The table below gives the estimated Vickers hardness and entropy at 298 K of 11 crystals that contain indium, calculated with PET-OMAD-S in UPET 0.3.1.

```
crystal    structure  estimated Vickers hardness (GPa)  entropy at 298 K (J/(K·mol of atoms))
InBP2            R3m                              6.71                                  22.57
In3SbAsP          Cm                              3.64                                  39.21
AlGa2InP4      I-42m                              5.78                                  27.58
Al3InAs4       P-43m                              4.82                                  31.11
GaInP2          P3m1                              5.22                                  30.25
GaIn2AsP2      I-4m2                              4.68                                  33.10
Al2GaInN4      P-42m                             13.16                                  15.36
In2SbAs          R3m                              3.31                                  41.69
In2AsP         P-4m2                              4.22                                  35.62
AlIn2P3         Imm2                              4.96                                  29.01
In3BAs4        P-43m                              4.85                                  34.53
```

As a rule, though not without exceptions, the crystals with a higher entropy at 298 K are those with a lower estimated Vickers hardness. GaInP2 and AlIn2P3 illustrate an exception: the entropy at 298 K of GaInP2 (30.25 J/(K·mol of atoms)) is higher than that of AlIn2P3 (29.01 J/(K·mol of atoms)), but the estimated Vickers hardness of GaInP2 (5.22 GPa) is higher than that of AlIn2P3 (4.96 GPa).

In terms of entropy at 298 K, In2SbAs (41.69 J/(K·mol of atoms)) and Al2GaInN4 (15.36 J/(K·mol of atoms)) mark the two ends of the range. Splitting the table, the 6 entries that contain arsenic average 35.88 J/(K·mol of atoms) in entropy at 298 K, compared with 24.95 J/(K·mol of atoms) for the others.